Below are 11 crystals of space group R3m that contain antimony. Their maximum zone-centre phonon frequency without LO shift, Young's modulus and volume per atom were computed at the PET-OMAD-S level with UPET 0.3.1. Note on the mass column: it comes from the formula alone, not from the calculations.

| crystal | max. phonon at Γ, no LO shift (cm⁻¹) | mean atomic mass (u) | Young's modulus (GPa) | volume per atom (Å³) |
|---|---|---|---|---|
| AlGa3SbP3 | 397.7 | 56.35 | 99.93 | 22.051 |
| Ga5SbAsP3 | 359.5 | 63.82 | 92.63 | 22.128 |
| Ga7SbAs6 | 262.9 | 75.67 | 89.18 | 23.499 |
| Al7SbAs6 | 375.0 | 54.30 | 87.12 | 23.707 |
| In5SbAs2P2 | 312.9 | 90.77 | 64.49 | 28.240 |
| Ga2In3Sb4P | 327.7 | 100.19 | 58.81 | 30.185 |
| AlGa2In2Sb5 | 308.8 | 100.49 | 58.71 | 31.041 |
| Ga4In3Sb7 | 209.8 | 105.41 | 57.36 | 31.122 |
| GaIn6Sb7 | 200.4 | 115.07 | 55.05 | 33.776 |
| ScAlSb2 | 298.3 | 78.86 | 21.22 | 31.759 |
| K4ZnSbAs | 309.9 | 59.78 | 12.54 | 38.461 |

Of all the crystals, AlGa3SbP3 has the highest Young's modulus, with 99.93 GPa. At the other end stands K4ZnSbAs, with 12.54 GPa. A tendency appears when we sort by the Young's modulus. As the Young's modulus becomes higher, the volume per atom mostly becomes smaller. An example against the trend is GaIn6Sb7 compared with ScAlSb2. With 55.05 GPa against 21.22 GPa, GaIn6Sb7 has the higher Young's modulus. Its volume per atom, however, is larger: 33.776 Å³ against 31.759 Å³. Of the crystals in the table, 7 contain gallium. Their average Young's modulus is 73.10 GPa. For the remaining crystals the average is 46.34 GPa. Calculations of this kind do not tell us whether all of these crystals can be made. Some of them exist only on paper.